**Crystals that contain chlorine: band gaps**

For 7 crystals that contain chlorine, band gaps were computed at the PBEsol level using Quantum ESPRESSO and are summarized in the table. All structures had been relaxed with PBE prior to these calculations. The mean atomic mass is not a calculated quantity. It follows directly from the chemical formula.

```
crystal	mean atomic mass (u)	band gap (eV)
BaBrCl (P4/nmm)	84.23	4.3
Rb2PtCl6 (Fm-3m)	64.30	1.8
Rb2TaCl6 (Fm-3m)	62.73	0.0
BaSrCl2F2 (Imma)	55.64	5.5
Ti4HCl (P2/m)	37.99	0.0
Mg2PCl (P3m1)	28.76	1.7
Li2ClF (P4/mmm)	17.08	6.4
```

Band gap varies independently of mean atomic mass across the listed crystals, as far as the table shows.